Survey of basal-plane Drude plasma energy, mean nearest-neighbour distance and basal-plane product of resistivity and mean free path in crystals that contain carbon

Calculations with PBE in VASP 6.6.1 gave the basal-plane Drude plasma energy, mean nearest-neighbour distance and basal-plane product of resistivity and mean free path of the 17 crystals that contain carbon shown below. The column of mean atomic mass derives from composition alone.

```
crystal   structure  basal-plane Drude plasma energy (eV)  mean nearest-neighbour distance (Å)  mean atomic mass (u)  basal-plane product of resistivity and mean free path (×10⁻¹⁶ Ω m²)
Zr2TiC3      I4/mmm                                   2.7                                 2.23                    44                                                                 38.4
HfTaCN         P3m1                                   3.0                                 2.27                    96                                                                 30.1
W2MoC3          R32                                   3.4                                 2.20                    83                                                                 22.9
HfTiC2       P4/mmm                                   3.5                                 2.25                    63                                                                 26.1
ZrTiC           R3m                                   3.8                                 2.19                    50                                                                 12.6
NbC       NiAs type                                   4.0                                 2.28                    52                                                                 18.1
TaNbC2        P-3m1                                   4.2                                 2.28                    74                                                                 13.6
HfWCN          P3m1                                   4.3                                 2.22                    97                                                                 11.0
ZrCrCN          R3m                                   4.4                                 2.17                    42                                                                 12.4
Ta2NbCN2       P3m1                                   4.6                                 2.23                    82                                                                  9.9
VMoC           P3m1                                   4.7                                 2.06                    53                                                                 10.7
Zr2TaC3       P-3m1                                   5.0                                 2.29                    67                                                                 13.7
CrMoC          P3m1                                   5.0                                 2.02                    53                                                                  8.5
Ti2VCN2        P3m1                                   5.1                                 2.09                    31                                                                  8.9
Hf2CN        P4/mmm                                   6.3                                 2.29                    96                                                                 11.6
HfTaWC3        I4mm                                   6.6                                 2.23                    97                                                                  8.1
HfNb2CN2       I4mm                                   8.6                                 2.20                    67                                                                  5.7
```

The basal-plane product of resistivity and mean free path and the basal-plane Drude plasma energy broadly move in opposite directions across the table. The trend does not hold for Zr2TaC3 against HfWCN. Although Zr2TaC3 has a larger basal-plane product of resistivity and mean free path, 13.7 ×10⁻¹⁶ Ω m² compared with 11.0 ×10⁻¹⁶ Ω m², its basal-plane Drude plasma energy of 5.0 eV is higher than the 4.3 eV of HfWCN. Another case concerns Hf2CN and Ta2NbCN2. The basal-plane product of resistivity and mean free path is larger for Hf2CN (11.6 ×10⁻¹⁶ Ω m² versus 9.9 ×10⁻¹⁶ Ω m²), and yet the basal-plane Drude plasma energy of Hf2CN (6.3 eV) is higher than that of Ta2NbCN2 (4.6 eV). The basal-plane product of resistivity and mean free path ranges from 5.7 ×10⁻¹⁶ Ω m² for HfNb2CN2 to 38.4 ×10⁻¹⁶ Ω m² for Zr2TiC3.